## Sheets that contain chlorine: electron affinity, ionisation energy and band gap

We used VASP with PBE to calculate the electron affinity, ionisation energy and band gap of 9 sheets that contain chlorine. The table shows the values. We took the structures from earlier relaxations with PBEsol.

```
crystal	electron affinity (eV)	ionisation energy (eV)	band gap (eV)
NaNbCl6	5.295	7.7	2.38
NbAgCl6	5.265	6.6	1.33
CdGeBr4Cl2	5.174	7.1	1.88
CdGeBr2Cl4	5.051	7.3	2.27
SrSbSe2Cl	4.988	5.4	0.37
CdGeCl6	4.941	7.7	2.73
NaBiCl4	4.641	7.5	2.86
NaAgBi2Cl8	4.563	6.2	1.67
AlClO	1.867	7.9	5.99
```

The band gap is largest for AlClO and smallest for SrSbSe2Cl. In general, a larger band gap goes with a higher ionisation energy, with some exceptions. NaBiCl4 and NaNbCl6 go against this tendency. The band gap of NaBiCl4 is larger (2.86 eV against 2.38 eV), yet its ionisation energy is lower (7.5 eV against 7.7 eV).